Below, 9 crystals that contain platinum are listed together with their net spin moment per atom and volume per atom, which were obtained from PBE calculations in VASP.

| crystal | structure | net moment per atom (μB) | volume per atom (Å³) |
|---|---|---|---|
| Fe2NiPt | P4/mmm | 1.6 | 12.74 |
| FeNiPt | I4mm | 1.3 | 13.02 |
| CePtSi2 | Cmcm | 0.1 | 18.87 |
| Mn3Ni8Pt | P4/mmm | 1.2 | 11.83 |
| GdMgHgPt | F-43m | 1.8 | 21.42 |
| MgMnPt4 | I4/mcm | 0.0 | 16.19 |
| FeNi9Pt2 | Cmmm | 0.8 | 11.85 |
| CoNi2Pt3Si3 | P3m1 | 0.2 | 14.75 |
| Mn2Pt3Si2 | Pbam | 1.1 | 15.16 |

Across these crystals, the net spin moment per atom gives no clear indication of the volume per atom. The largest volume per atom in the table is found for GdMgHgPt (21.42 Å³), the smallest for Mn3Ni8Pt (11.83 Å³).